For 6 crystals of space group Pmn2_1, we calculated the lattice parameter a and density. The calculations used PBEsol+D3(BJ) and were carried out in GPAW. The calculations did not produce the mean atomic mass. It follows from the formula of each crystal.

| crystal | a (Å) | density (g/cm³) | mean atomic mass (u) |
|---|---|---|---|
| Al2AsP | 3.9131 | 3.1 | 40 |
| AlHO2 | 2.8362 | 3.6 | 15 |
| Ga2AsP | 3.9150 | 4.8 | 61 |
| In2AsP | 4.1847 | 5.4 | 84 |
| SnGeSiC | 3.7004 | 5.4 | 58 |
| Ga2SbAs | 4.1395 | 5.6 | 84 |

The lattice parameter a is largest for In2AsP (4.1847 Å) and smallest for AlHO2 (2.8362 Å). In most cases, the crystals with the larger lattice parameter a also show the higher mean atomic mass. Al2AsP and SnGeSiC go against this tendency. Al2AsP has the larger lattice parameter a, 3.9131 Å against 3.7004 Å. Yet its mean atomic mass is lower, 40 u against 58 u. Moving one element down its group yields the series Al2AsP 3.9131 Å, Ga2AsP 3.9150 Å, In2AsP 4.1847 Å. The lattice parameter a goes up every time.